Surface energy and density of states near the Fermi level of films with (010) faces that contain tellurium

We calculated the surface energy and density of states near the Fermi level of 18 films with (010) faces that contain tellurium with PBEsol in VASP. The results are collected in the table below.

| crystal | crystal structure | film | surface energy (J/m²) | DOS within 0.2 eV of the Fermi level (states/eV per atom) |
|---|---|---|---|---|
| Ta2GeTe(010) | Imm2 | 3.6 Å | 1.707 | 1.04 |
| ZrTe(010) | Pnma | 9.3 Å | 1.142 | 0.69 |
| Pt6Te5S(010) | Cm | 5.8 Å | 1.126 | 0.48 |
| IrTe2(010) | C2/m | 6.0 Å | 1.097 | 0.61 |
| Pt3TeSe4S(010) | Cm | 7.6 Å | 1.037 | 0.51 |
| FeTe2(010) | Pnnm | 6.2 Å | 1.022 | 1.26 |
| Pt2TeS(010) | P2_1/m | 5.7 Å | 0.980 | 0.67 |
| Ni3Te2(010) | P2_1/m | 3.7 Å | 0.947 | 0.84 |
| PdPtTe2(010) | P2_1/m | 8.0 Å | 0.724 | 0.41 |
| Ta2NbTe6(010) | C2/m | 3.6 Å | 0.629 | 0.85 |
| VNiTe4(010) | P2_1/m | 5.4 Å | 0.550 | 0.42 |
| AgIrTe4(010) | P2_1/c | 13.2 Å | 0.484 | 0.35 |
| BiSb3Te6(010) | Cm | 6.4 Å | 0.406 | 0.40 |
| GaIn3Te4(010) | P-1 | 20.9 Å | 0.367 | 0.35 |
| CrCdTe2(010) | R3m | 6.7 Å | 0.366 | 0.39 |
| BiSbTe4(010) | C2/m | 6.9 Å | 0.350 | 0.57 |
| In2Te(010) | C2/m | 10.9 Å | 0.346 | 0.35 |
| Ag2Te(010) | P2_1/c | 8.8 Å | 0.330 | 0.10 |

The table shows a tendency for the surface energy to increase with the density of states near the Fermi level. Some crystals do not fit this tendency. The tendency does not hold for Ta2NbTe6(010) and Pt6Te5S(010). For Ta2NbTe6(010), the density of states near the Fermi level is 0.85 states/eV per atom and the surface energy is 0.629 J/m². For Pt6Te5S(010), they are 0.48 states/eV per atom and 1.126 J/m². So Ta2NbTe6(010) has the higher density of states near the Fermi level but the lower surface energy. The density of states near the Fermi level is highest for FeTe2(010), at 1.26 states/eV per atom, and lowest for Ag2Te(010), at 0.10 states/eV per atom.